**Point defects in crystals that contain nitrogen: substitution energy, distance to the site's neighbours, change in volume per atom and maximum gap near the Fermi level**

We ran PBEsol calculations in the unnamed plane-wave code on 15 point defects in crystals that contain nitrogen, and the table shows the resulting substitution energy, distance to the site's neighbours, change in volume per atom and maximum gap near the Fermi level.

```json
[
  {"crystal": "Si3N4", "crystal structure": "P31c", "defect": "Te-doped, cell of 28 atoms", "substitution energy (eV)": 7.7, "mean distance to neighbours (Å)": 2.06, "change in volume (%)": 4.9, "max. gap near the Fermi level (eV)": 2.1},
  {"crystal": "BaHfN2", "crystal structure": "P4/nmm", "defect": "In-doped, cell of 32 atoms", "substitution energy (eV)": 5.8, "mean distance to neighbours (Å)": 2.26, "change in volume (%)": 0.4, "max. gap near the Fermi level (eV)": 1.5},
  {"crystal": "ScAlN2", "crystal structure": "P3m1", "defect": "C-doped, cell of 36 atoms", "substitution energy (eV)": 5.1, "mean distance to neighbours (Å)": 2.05, "change in volume (%)": 0.8, "max. gap near the Fermi level (eV)": 2.5},
  {"crystal": "GaN", "crystal structure": "zinc blende", "defect": "Cu-doped, cell of 32 atoms", "substitution energy (eV)": 4.2, "mean distance to neighbours (Å)": 1.97, "change in volume (%)": -0.1, "max. gap near the Fermi level (eV)": 1.1},
  {"crystal": "MnCN2", "crystal structure": "R-3m", "defect": "As-doped, cell of 32 atoms", "substitution energy (eV)": 3.2, "mean distance to neighbours (Å)": 1.73, "change in volume (%)": 5.0, "max. gap near the Fermi level (eV)": 0.3},
  {"crystal": "AgBC4N4", "crystal structure": "P-43m", "defect": "Se-doped, cell of 40 atoms", "substitution energy (eV)": 3.0, "mean distance to neighbours (Å)": 1.69, "change in volume (%)": 3.2, "max. gap near the Fermi level (eV)": 2.5},
  {"crystal": "Si3Ge3N8", "crystal structure": "Pm", "defect": "Ce-doped, cell of 28 atoms", "substitution energy (eV)": 2.5, "mean distance to neighbours (Å)": 2.11, "change in volume (%)": 6.9, "max. gap near the Fermi level (eV)": 1.5},
  {"crystal": "Mg3BN3", "crystal structure": "P6_3/mmc", "defect": "P-doped, cell of 56 atoms", "substitution energy (eV)": 2.5, "mean distance to neighbours (Å)": 2.32, "change in volume (%)": 3.5, "max. gap near the Fermi level (eV)": 0.6},
  {"crystal": "CdCN2", "crystal structure": "R-3m", "defect": "Al-doped, cell of 64 atoms", "substitution energy (eV)": 2.5, "mean distance to neighbours (Å)": 1.72, "change in volume (%)": 1.4, "max. gap near the Fermi level (eV)": 1.8},
  {"crystal": "Sc3Ga2InN6", "crystal structure": "P3m1", "defect": "S-doped, cell of 48 atoms", "substitution energy (eV)": 1.6, "mean distance to neighbours (Å)": 2.38, "change in volume (%)": 2.4, "max. gap near the Fermi level (eV)": 1.0},
  {"crystal": "Zn2GaNO2", "crystal structure": "Cmc2_1", "defect": "Ge-doped, cell of 36 atoms", "substitution energy (eV)": 1.1, "mean distance to neighbours (Å)": 1.84, "change in volume (%)": 0.8, "max. gap near the Fermi level (eV)": 1.0},
  {"crystal": "AlGa3In2N6", "crystal structure": "P3m1", "defect": "Zn-doped, cell of 48 atoms", "substitution energy (eV)": 0.6, "mean distance to neighbours (Å)": 2.00, "change in volume (%)": -1.4, "max. gap near the Fermi level (eV)": 0.6},
  {"crystal": "CuPN2", "crystal structure": "I-42d", "defect": "F-doped, cell of 32 atoms", "substitution energy (eV)": 0.4, "mean distance to neighbours (Å)": 1.93, "change in volume (%)": 2.8, "max. gap near the Fermi level (eV)": 1.3},
  {"crystal": "MgScGaSnN4", "crystal structure": "Pm", "defect": "S-doped, cell of 32 atoms", "substitution energy (eV)": -0.1, "mean distance to neighbours (Å)": 2.44, "change in volume (%)": 4.3, "max. gap near the Fermi level (eV)": 1.2},
  {"crystal": "AlN", "crystal structure": "zinc blende", "defect": "O-doped, cell of 54 atoms", "substitution energy (eV)": -0.9, "mean distance to neighbours (Å)": 1.96, "change in volume (%)": -0.1, "max. gap near the Fermi level (eV)": 3.2}
]
```

O-doped AlN shows the largest maximum gap near the Fermi level in this set, 3.2 eV, and As-doped MnCN2 the smallest, 0.3 eV. The maximum gap near the Fermi level does not follow the distance to the site's neighbours in any recognisable pattern across this set. Averaged over the 3 crystals that contain aluminium, the maximum gap near the Fermi level is 2.1 eV, compared with 1.3 eV for the rest.

All defects here are neutral, and the energies are given for atoms exchanged with the pure elements.